For 11 crystals that contain iridium, the formation energy, density and mean nearest-neighbour distance were computed with r2SCAN using the unnamed plane-wave code, and the results are given in the table. Values of the mean atomic mass come from the chemical formula alone and are not outputs of the calculations.

```
crystal                formation energy (eV/atom)  density (g/cm³)  mean nearest-neighbour distance (Å)  mean atomic mass (u)
AlIrO4 (I4_1md)                           -1.8779              8.1                               1.8850                  47.2
Ti4Ni3IrSi4 (Pm)                          -0.9107              7.0                               2.4054                  56.0
Ti4CoNi2IrSi4 (Pm)                        -0.8795              7.0                               2.4001                  56.0
NiIr2Si6 (I4/mmm)                         -0.4896              7.8                               2.3989                  68.0
IrRuSi2 (P4/mmm)                          -0.4306             11.3                               2.5482                  87.4
Zr3Mn3Ir3Si2Ge (Imm2)                     -0.4698             10.9                               2.6405                  95.3
PtIrSi2 (Pmc2_1)                          -0.7771             12.6                               2.4017                 110.9
Ni2CuIr3 (P3m1)                            0.1005             16.2                               2.5604                 126.3
TiAgIr2 (P4/mmm)                          -0.3129             15.1                               2.7365                 135.0
IrRu (P-3m1)                              -0.0214             17.6                               2.6365                 146.6
PtRhIr2 (P4/mmm)                           0.2483             19.3                               2.6393                 170.6
```

At 0.2483 eV/atom, PtRhIr2 has the highest formation energy in the table, and AlIrO4, at -1.8779 eV/atom, has the lowest. A higher mean atomic mass tends to go with a higher formation energy, although the relation is not strict. The tendency does not hold for PtIrSi2 and IrRuSi2: PtIrSi2 has the higher mean atomic mass of the two, 110.9 u against 87.4 u, but its formation energy, -0.7771 eV/atom, is lower than that of IrRuSi2, -0.4306 eV/atom.